The following table contains 11 crystals of space group P3m1. For each, the Fermi velocity and mean nearest-neighbour distance were computed with PBEsol in VASP.

```
crystal,mean Fermi velocity (×10⁵ m/s),mean nearest-neighbour distance (Å)
MgCuNF,1.21,1.87
EuSiCO,1.55,1.99
GaAgSO,2.57,2.15
ZnSiAs2,3.81,2.36
TaSn2B,3.20,2.42
CoNiCu,3.01,2.43
CoCuSbAs,4.56,2.44
CoIrRu,4.11,2.55
AgPt2Ru,3.24,2.69
CuAg2Sn,9.44,2.72
In2AgAu,8.07,2.84
```

As a rule, the crystals whose Fermi velocity is higher are also those whose mean nearest-neighbour distance is larger. The tendency is not without exceptions. The tendency does not hold for ZnSiAs2 and CoNiCu: with 3.81 ×10⁵ m/s the Fermi velocity of ZnSiAs2 is higher than the 3.01 ×10⁵ m/s of CoNiCu, while the mean nearest-neighbour distance of ZnSiAs2, 2.36 Å, is smaller than that of CoNiCu, 2.43 Å. The comparison of CoCuSbAs with AgPt2Ru gives a further counterexample. Here CoCuSbAs has the higher Fermi velocity (4.56 ×10⁵ m/s versus 3.24 ×10⁵ m/s), and its mean nearest-neighbour distance, at 2.44 Å, is nevertheless smaller than the value of 2.69 Å for AgPt2Ru. At the two ends of the range in mean nearest-neighbour distance are MgCuNF, with 1.87 Å, and In2AgAu, with 2.84 Å.